## Crystals of three elements: degree of spin polarisation near the Fermi level, density of states near the Fermi level and net spin moment per atom

For 7 crystals of three elements, the degree of spin polarisation near the Fermi level, density of states near the Fermi level and net spin moment per atom were calculated with PBE in SIESTA. The values are given below. The crystal structures had been relaxed beforehand with LDA. Values of mean atomic mass follow directly from the chemical formula.

| crystal | degree of spin polarisation (%) | DOS within 0.2 eV of the Fermi level (states/eV per atom) | net moment per atom (μB) | mean atomic mass (u) |
|---|---|---|---|---|
| ScTiO3 (R3c) | 33.85 | 0.34 | 0.19 | 28.16 |
| GaInCo4 (P-6m2) | 65.93 | 1.67 | 0.67 | 70.05 |
| Co2Ni2Cu (R3m) | 68.40 | 1.01 | 0.87 | 59.76 |
| InTlCo4 (P-6m2) | 69.17 | 1.78 | 0.75 | 92.49 |
| VNiSi (half-Heusler) | 80.86 | 1.28 | 0.29 | 45.91 |
| TiTaO4 (P-4m2) | 82.49 | 0.71 | 0.14 | 48.80 |
| TiGaO3 (R3c) | 98.79 | 0.54 | 0.20 | 33.12 |

The net spin moment per atom ranges from 0.14 μB for TiTaO4 to 0.87 μB for Co2Ni2Cu. The density of states near the Fermi level and the net spin moment per atom tend to increase together. Against the tendency, the net spin moment per atom of GaInCo4 is smaller than that of Co2Ni2Cu (0.67 μB against 0.87 μB), although GaInCo4 has the higher density of states near the Fermi level (1.67 states/eV per atom against 1.01 states/eV per atom). Mean net spin moment per atom: 0.76 μB for the 3 crystals that contain cobalt, 0.21 μB for all others.